The following table holds calculated values of the density, density of states near the Fermi level and volume per atom for 15 crystals that contain silicon. The calculations were done with LDA in VASP. The mean atomic mass in the table was not calculated but follows from the formula of each crystal.

\begin{tabular}{lrrrrr}
\hline
crystal & structure & density (g/cm³) & DOS within 0.2 eV of the Fermi level (states/eV per atom) & mean atomic mass (u) & volume per atom (Å³) \\
\hline
GaSi & rock salt & 4.825 & 0.410 & 49 & 16.83 \\
HfSi2 & Fddd & 8.382 & 0.304 & 78 & 15.50 \\
Ni3PdSi4 & Pm & 6.659 & 0.279 & 49 & 12.31 \\
TiCo2Si2 & I4/mmm & 6.032 & 0.535 & 44 & 12.22 \\
Zr2TiWSi4 & Pm & 7.078 & 0.524 & 66 & 15.44 \\
Zr2NiPtSi4 & Pm & 7.292 & 0.353 & 69 & 15.61 \\
CoNiSi2 & Pmn2\_1 & 6.340 & 0.322 & 43 & 11.38 \\
TiVSi4 & F222 & 4.535 & 0.323 & 35 & 12.89 \\
PdPtSi2 & P2\_1/m & 10.202 & 0.245 & 89 & 14.55 \\
NiPtSi2 & Pmc2\_1 & 9.787 & 0.237 & 77 & 13.15 \\
Mn3FeSi4 & R3 & 6.420 & 1.018 & 42 & 10.77 \\
WMoSi3Ge & P4mm & 8.918 & 0.100 & 73 & 13.55 \\
HfOsSi & P-62m & 14.452 & 0.431 & 132 & 15.20 \\
FeCoIrSi & F-43m & 11.931 & 1.333 & 84 & 11.66 \\
ZrTiTa2Si2 & Amm2 & 9.514 & 0.872 & 93 & 16.21 \\
\hline
\end{tabular}

The highest density of states near the Fermi level in the table is found for FeCoIrSi (1.333 states/eV per atom), and the lowest for WMoSi3Ge (0.100 states/eV per atom). In this table, the volume per atom does not follow the density of states near the Fermi level in any clear way. The 3 crystals that contain cobalt have a mean density of states near the Fermi level of 0.730 states/eV per atom, and the others one of 0.425 states/eV per atom.